Computed density, mean nearest-neighbour distance and band gap across crystals that contain arsenic

Calculations with LDA in SIESTA 5.4.2 provided the density, mean nearest-neighbour distance and band gap of 11 crystals that contain arsenic, which are summarized in the table below.

```
crystal            density (g/cm³)  mean nearest-neighbour distance (Å)  band gap (eV)
SrIrAs (P6_3/mmc)            8.877                               2.6915            0.0
GaIn2As3 (P-3m1)             6.838                               2.7410            0.0
In3As2N (Imm2)               6.130                               2.3221            0.0
CdAs2O6 (P-31m)              6.016                               1.9056            1.9
In5Sb4As (R3m)               5.764                               2.7483            0.0
MgCdGe2As4 (I-4)             4.908                               2.4833            0.2
B5SbAs2P2 (R3m)              4.750                               2.0159            0.5
As2S3 (R-3m)                 4.268                               2.5325            0.3
Mg2ZnAsP (P3m1)              3.931                               2.5602            0.7
Al3B2As3P2 (R3m)             3.619                               2.1871            0.5
Al6As5P (P3m1)               3.529                               2.4263            1.3
```

Although In3As2N and CdAs2O6 are very close in density, at 6.130 g/cm³ and 6.016 g/cm³, their values of the band gap, 0.0 eV and 1.9 eV, are clearly apart. There is a general tendency for the band gap to be smaller in crystals whose density is higher. An exception is found in CdAs2O6 and As2S3. The density is 6.016 g/cm³ for CdAs2O6 and 4.268 g/cm³ for As2S3, so CdAs2O6 has the higher density, while its band gap, 1.9 eV, is larger than that of As2S3, 0.3 eV.